Below are the degree of spin polarisation near the Fermi level, density of states near the Fermi level and maximum atomic spin moment of 13 crystals that contain vanadium. They were calculated with VASP 6.6.1, using r2SCAN. These calculations started from structures that had already been relaxed with PBEsol. The mean atomic mass was not a result of the calculations. It followed directly from the formula.

```
crystal   structure  degree of spin polarisation (%)  DOS within 0.2 eV of the Fermi level (states/eV per atom)  max. spin moment of an atom (μB)  mean atomic mass (u)
VAlO3           R32                           100.00                                                       0.52                             1.871                    25
ZrHfVO6        P3m1                           100.00                                                       0.28                             1.118                    46
TiVO4          Cmmm                           100.00                                                       0.45                             1.015                    27
VAlN2         P-4m2                            98.89                                                       0.27                             1.784                    26
VAgSeO         Pmm2                            88.32                                                       0.36                             1.914                    63
VWO5           Amm2                            84.85                                                       0.21                             0.915                    45
BaVS3      P6_3/mmc                            80.01                                                       0.58                             1.101                    57
V2TeO2       I4_1md                            72.90                                                       0.75                             1.639                    52
ZrVIrSi2      I-4m2                            68.90                                                       0.39                             1.930                    78
VRh2Sn       I4/mmm                            57.44                                                       0.76                             1.537                    94
NbVSe4         Cmmm                            55.24                                                       0.52                             1.527                    77
VGe2Pb       P4/mmm                            16.56                                                       0.46                             1.827                   101
Zr2VN      P6_3/mmc                             2.71                                                       0.58                             1.666                    62
```

Crystals with a higher mean atomic mass mostly had a lower degree of spin polarisation near the Fermi level. VAgSeO and V2TeO2 did not follow this tendency. VAgSeO had the higher mean atomic mass of the two (63 u against 52 u), but its degree of spin polarisation near the Fermi level of 88.32 % was higher than the 72.90 % of V2TeO2. A further case was recorded for ZrVIrSi2 and Zr2VN: although the mean atomic mass of ZrVIrSi2 (78 u) was higher than that of Zr2VN (62 u), the degree of spin polarisation near the Fermi level of ZrVIrSi2 (68.90 %) was higher than that of Zr2VN (2.71 %). Of the entries, 6 contain oxygen. Their mean degree of spin polarisation near the Fermi level was 91.01 %, compared with 54.25 % for the others.